Below are band gap and ionisation energy of 9 sheets that contain platinum. All values were calculated in Quantum ESPRESSO with LDA. The crystal structures had been relaxed with PBE+D3(BJ) before these calculations.

\begin{tabular}{lrrr}
\hline
crystal & form & band gap (eV) & ionisation energy (eV) \\
\hline
PtTe2 & parallel, Te over Te & 0.2 & 4.717 \\
PtSe2 & 2 layers & 0.2 & 5.048 \\
PtSnSe2S2 & 2 layers & 0.4 & 5.539 \\
PtSnS4 & 3 layers & 0.8 & 6.140 \\
HfPtS4 & single layer & 0.7 & 6.188 \\
PdPtCl4 & 2 layers & 1.0 & 6.528 \\
PtS2 & single layer & 1.7 & 6.561 \\
PtO2 & 5 layers & 1.3 & 7.246 \\
NiPtO4 & 2 layers & 0.5 & 7.599 \\
\hline
\end{tabular}

In most cases a crystal with a larger band gap also has a higher ionisation energy. Compared with NiPtO4, PdPtCl4 has the larger band gap (1.0 eV against 0.5 eV), yet its ionisation energy of 6.528 eV is lower than the 7.599 eV of NiPtO4. At 7.599 eV, the ionisation energy of NiPtO4 is the highest ionisation energy in the table. At 4.717 eV, that of PtTe2 is the lowest ionisation energy.